Below are 14 crystals that contain vanadium. Their volume per atom and degree of spin polarisation near the Fermi level come from calculations with PBEsol in GPAW.

| crystal | structure | volume per atom (Å³) | degree of spin polarisation (%) |
|---|---|---|---|
| ZrVSe4 | P4/mmm | 21.1 | 55 |
| Li2VSe2 | Fmm2 | 20.2 | 91 |
| VCuSeS | Pmm2 | 19.5 | 100 |
| NbV2MoS6 | R3 | 16.1 | 17 |
| TaVP2 | P4/mmm | 15.0 | 31 |
| VPt3 | I4/mmm | 14.4 | 28 |
| V2SiGe | Pmc2_1 | 13.6 | 21 |
| Ba2VSbO6 | P4/mmm | 13.3 | 77 |
| Ba2TaVO6 | P4/mmm | 13.1 | 56 |
| La2VCoO6 | P4/mmm | 11.2 | 60 |
| Zr2VN3 | I4/mmm | 10.9 | 34 |
| BiVO4 | P4/mmm | 10.7 | 66 |
| VRuO3 | R32 | 9.7 | 63 |
| Li4VH4 | I4/m | 9.4 | 99 |

We see no clear link between the degree of spin polarisation near the Fermi level and the volume per atom here. Taking only the 3 crystals that contain selenium, the mean degree of spin polarisation near the Fermi level is 82 %. Taking all the others, it is 50 %.